**Crystals of space group Cm: effective hole mass, minimum direct gap and effective electron mass**

This section reports calculated values of the effective hole mass, minimum direct gap and effective electron mass for 13 crystals of space group Cm. All calculations were carried out in VASP at the r2SCAN level.

| crystal | hole mass (mₑ) | minimum direct gap (eV) | electron mass (mₑ) |
|---|---|---|---|
| AlGa3Sb4 | 0.10 | 0.4 | 0.1 |
| In8AsP7 | 0.15 | 0.9 | 0.1 |
| AlGa2BAs4 | 0.17 | 0.9 | 0.3 |
| Al3Ga3Sb4As2 | 0.18 | 0.8 | 0.1 |
| AlIn3AsP3 | 0.21 | 1.4 | 0.1 |
| MgZnHgTe3 | 0.24 | 1.2 | 0.1 |
| Cd4TeSeS2 | 0.32 | 0.9 | 0.1 |
| MgZnCd2Se4 | 0.34 | 1.6 | 0.1 |
| Y3Sc2AlN6 | 0.46 | 0.9 | 0.3 |
| ZnPb3Se2S2 | 0.64 | 1.7 | 0.4 |
| Sc3AlGa2N6 | 0.65 | 2.6 | 0.3 |
| YScAlInN4 | 0.68 | 2.2 | 0.5 |
| Ga3SbN4 | 0.88 | 1.5 | 0.4 |

Of all crystals listed, Sc3AlGa2N6 shows the largest minimum direct gap (2.6 eV). At the other end of the range stands AlGa3Sb4, with 0.4 eV. The minimum direct gap and the effective hole mass show a broad tendency to go together. Crystals with a larger minimum direct gap mostly also have a larger effective hole mass. Against this tendency, AlIn3AsP3 has a larger minimum direct gap than Y3Sc2AlN6 (1.4 eV and 0.9 eV) but a smaller effective hole mass (0.21 mₑ and 0.46 mₑ). Separating out the 3 crystals that contain scandium gives a mean minimum direct gap of 1.9 eV for this subset and 1.1 eV for the others. The results say nothing about whether every crystal listed can be produced. Some of them are known only from calculations.